## A table of density, electronic permittivity, static permittivity and formation energy for crystals of three elements

Each row of the table below is one of 6 crystals of three elements. The columns give the density, electronic permittivity, static permittivity and formation energy, which we calculated with r2SCAN in the unnamed code.

```
crystal   structure  density (g/cm³)  electronic relative permittivity  static relative permittivity  formation energy (eV/atom)
SiC3N4           Pm              3.3                               5.4                           7.5                      0.2438
AlAgS2        I-42d              3.9                               5.3                           7.6                     -0.9339
Ba2Ag2O3       C2/m              5.6                               4.2                          10.0                     -1.6570
LuY3O6           Cm              6.7                               4.1                          19.2                     -3.8192
SrBi2O6       P-31m              6.9                               4.1                          10.8                     -1.4930
Cs2PtCl4     P4/mmm              3.8                               2.5                           4.6                     -1.6208
```

Looking down the density column, we found the largest value for SrBi2O6 (6.9 g/cm³) and the smallest for SiC3N4 (3.3 g/cm³). The static permittivity and the density tended to move together. Crystals whose static permittivity was higher mostly had a density that was higher.

Not all crystals followed this. Compared with Cs2PtCl4, SiC3N4 had a higher static permittivity, 7.5 against 4.6, and still a lower density, 3.3 g/cm³ against 3.8 g/cm³. Averaged over the 3 crystals that contain oxygen, the density was 6.4 g/cm³. Averaged over the others, it was 3.7 g/cm³.